# Films with (100) faces: density of states near the Fermi level and surface energy

For 8 films with (100) faces, we worked out the density of states near the Fermi level and surface energy. The method was PBE, and the program was GPAW 26.7.0 with local orbitals. The table shows the values.

| crystal | crystal structure | film | DOS within 0.2 eV of the Fermi level (states/eV per atom) | surface energy (J/m²) |
|---|---|---|---|---|
| IrSi(100) | Pnma | 8.4 Å | 0.631 | 2.6 |
| YGa2Pt2(100) | I4/mmm | 8.3 Å | 0.539 | 1.3 |
| Al2Cu(100) | I4/mcm | 6.1 Å | 0.410 | 1.3 |
| TiCoSi(100) | Pnma | 12.2 Å | 0.945 | 2.8 |
| CoCuSi2(100) | Pmn2_1 | 10.2 Å | 0.462 | 1.8 |
| Pt2SiGe(100) | Pmn2_1 | 9.1 Å | 0.408 | 1.3 |
| HfPtSi2(100) | Pmn2_1 | 6.2 Å | 0.436 | 1.1 |
| AgAu5(100) | C2/m | 21.5 Å | 0.284 | 0.9 |

The highest surface energy belongs to TiCoSi(100), with 2.8 J/m². The lowest surface energy belongs to AgAu5(100), with 0.9 J/m². The surface energy and the density of states near the Fermi level tend to rise together. A crystal with a higher surface energy usually has a higher density of states near the Fermi level too. Pt2SiGe(100) and HfPtSi2(100) go against this trend. The surface energy of Pt2SiGe(100) is higher (1.3 J/m² against 1.1 J/m²). But its density of states near the Fermi level is lower (0.408 states/eV per atom against 0.436 states/eV per atom). We split the table into two groups. The 5 crystals that contain silicon have a mean surface energy of 1.9 J/m². The others average 1.2 J/m².